## Crystals of four elements: effective electron mass, Debye temperature and formation energy

For 11 crystals of four elements, the effective electron mass, Debye temperature and formation energy were obtained from PBE calculations carried out with the unnamed plane-wave code, and the results are collected in the following table. The mean atomic mass is not a result of the calculations but follows directly from the chemical formula.

```
crystal            mean atomic mass (u)  electron mass (mₑ)  elastic Debye temperature (K)  formation energy (eV/atom)
AlIn2AsP2 (P3m1)                   65.6               0.055                          310.7                     -0.3253
ScAlIn4N6 (Cm)                     51.3               0.147                          427.3                     -0.3826
Be2CdHgS4 (P3m1)                   57.4               0.187                          294.7                     -0.5771
Mg2SiSnN4 (I-4)                    31.4               0.251                          613.6                     -0.6934
SrCaSn2O6 (Pmm2)                   46.1               0.197                          471.5                     -2.1086
NbAlPb2O6 (I4mm)                   63.0               0.608                          459.6                     -2.1211
ScAlCu2O4 (P-3m1)                  32.9               0.592                          508.8                     -2.1394
Sc2AlBiO6 (R3)                     42.2               0.898                          484.3                     -2.6932
LuYSe2F2 (R-3m)                    76.6               0.516                          271.8                     -2.8232
ZrHf2SnO8 (Cm)                     57.9               0.685                          354.9                     -2.9673
Sc2TaNbO8 (P2)                     41.0               1.986                          503.4                     -3.1313
```

The extremes of the Debye temperature in this set are Mg2SiSnN4, at 613.6 K, and LuYSe2F2, at 271.8 K, the former being the highest and the latter the lowest. As a rule, those crystals whose Debye temperature is higher have a mean atomic mass that is lower. An exception is NbAlPb2O6 compared with Be2CdHgS4. Its Debye temperature is higher: 459.6 K versus 294.7 K. Its mean atomic mass is higher: 63.0 u versus 57.4 u.